# Calculated minimum direct gap, electron affinity, ionisation energy and surface energy of films that contain lithium

Below are minimum direct gap, electron affinity, ionisation energy and surface energy of 8 films that contain lithium, all computed with LDA in SIESTA.

| crystal | crystal structure | film | minimum direct gap (eV) | electron affinity (eV) | ionisation energy (eV) | surface energy (J/m²) |
|---|---|---|---|---|---|---|
| LiTeH(110) | Pmc2_1 | 7.4 Å | 2.6 | 2.658 | 5.2 | 0.230 |
| LiNbO3(11-20) | R3c | 10.1 Å | 3.0 | 4.158 | 7.2 | 1.473 |
| LiGaO2(100) | Pna2_1 | 8.1 Å | 2.0 | 4.017 | 6.0 | 1.640 |
| Li2S(11-20) | P6_3/mmc | 5.8 Å | 3.0 | 2.120 | 5.1 | 0.710 |
| RbLiO(11-20) | P6_3/mmc | 5.1 Å | 1.4 | 1.274 | 2.5 | 0.669 |
| LiZrSiP(100) | P4/nmm | 3.5 Å | 0.4 | 3.276 | 3.6 | 1.807 |
| LiBiO3(11-20) | R-3c | 5.4 Å | 0.4 | 6.758 | 7.1 | 1.232 |
| Li2TiF6(001) | P4_2/mnm | 8.9 Å | 4.8 | 3.661 | 8.3 | 0.484 |

As ionisation energy rises, electron affinity mostly rises too. Compare Li2TiF6(001) with LiBiO3(11-20). With 8.3 eV, Li2TiF6(001) has the higher ionisation energy (against 7.1 eV), yet its electron affinity of 3.661 eV is smaller than the 6.758 eV of LiBiO3(11-20). The ionisation energy of LiNbO3(11-20) (7.2 eV) is close to that of LiBiO3(11-20) (7.1 eV). Their electron affinities, 4.158 eV and 6.758 eV, are not.